**Calculated ionisation energy, band gap and electron affinity of films that contain gallium**

Calculated values of ionisation energy, band gap and electron affinity are given below for 7 films that contain gallium. All calculations were performed with HSE06@PBE in GPAW 26.7.0. Before these calculations, the structures were relaxed with r2SCAN.

| crystal | crystal structure | film | ionisation energy (eV) | band gap (eV) | electron affinity (eV) |
|---|---|---|---|---|---|
| GaAs(110) | zinc blende | 16.0 Å | 5.248 | 1.51 | 3.74 |
| AlGa4As5(11-20) | R3m | 4.0 Å | 5.704 | 2.32 | 3.38 |
| AlGaBAs3(11-20) | P3m1 | 3.8 Å | 5.909 | 2.35 | 3.56 |
| GaInO3(11-20) | R3c | 10.5 Å | 8.207 | 2.91 | 5.30 |
| Al4GaAs5(010) | Cm | 8.0 Å | 5.709 | 1.85 | 3.85 |
| GaAlAs2(11-20) | P3m1 | 12.0 Å | 5.565 | 1.83 | 3.73 |
| Al2GaInSb2P2(010) | Cm | 4.1 Å | 5.664 | 2.27 | 3.39 |

- In general, the ionisation energy is higher where the band gap is larger.
- Not all crystals follow this pattern. For AlGa4As5(11-20), the band gap is 2.32 eV and thus larger than the 1.85 eV of Al4GaAs5(010), while the ionisation energy of AlGa4As5(11-20) (5.704 eV) is lower than that of Al4GaAs5(010) (5.709 eV).
- GaInO3(11-20) shows the largest band gap of the table and GaAs(110) the smallest.